Below are the lattice parameters a of 6 crystals of space group P-31c that contain oxygen. They come from MACE-MPA-0 calculations in MACE. The mean atomic mass follows directly from the composition. It is not computed. These calculations do not show whether all of these crystals can be made. Some exist only on paper.

| crystal | mean atomic mass (u) | a (Å) |
|---|---|---|
| Pb6O | 179.89 | 6.2364 |
| LaCrTeO6 | 46.06 | 5.2160 |
| K2TaNbO6 | 44.80 | 5.5299 |
| Sn6O | 104.04 | 5.8999 |
| Ag5HgSbO6 | 73.67 | 6.0382 |
| PbSbAsO6 | 55.54 | 5.1770 |

Crystals with a higher mean atomic mass tend to have a larger lattice parameter a. An exception is PbSbAsO6. Its mean atomic mass of 55.54 u is higher than the 44.80 u of K2TaNbO6. Its lattice parameter a of 5.1770 Å is smaller than the 5.5299 Å of K2TaNbO6. The lattice parameter a is largest for Pb6O, at 6.2364 Å, and smallest for PbSbAsO6, at 5.1770 Å.